Using PBE+D3(BJ) in Quantum ESPRESSO, we obtain the volume per atom and band gap of 9 crystals that contain cadmium. The table below lists the results.

| crystal | volume per atom (Å³) | band gap (eV) |
|---|---|---|
| In2CdSiO6 (P-6m2) | 12.88 | 0.0 |
| MgCdI2Br2 (Pmm2) | 35.85 | 2.2 |
| ZnCdSe2 (R3m) | 25.39 | 0.7 |
| CdGeP2 (R3m) | 22.80 | 0.0 |
| ZnCd2Te3 (I-4m2) | 32.33 | 0.8 |
| CdGeI2O2 (Pmm2) | 21.96 | 0.0 |
| In2Cd2O5 (P-3m1) | 13.41 | 0.4 |
| Cd4SiSnO8 (F-43m) | 13.08 | 0.6 |
| MgCdHgS3 (P3m1) | 24.40 | 0.8 |

The mean band gap is 0.2 eV among the 4 crystals that contain oxygen and 0.9 eV among the others. On the whole, the band gap rises with the volume per atom, with some exceptions. Compared with Cd4SiSnO8, CdGeP2 has a larger volume per atom, 22.80 Å³ against 13.08 Å³, but a band gap that is smaller, 0.0 eV against 0.6 eV.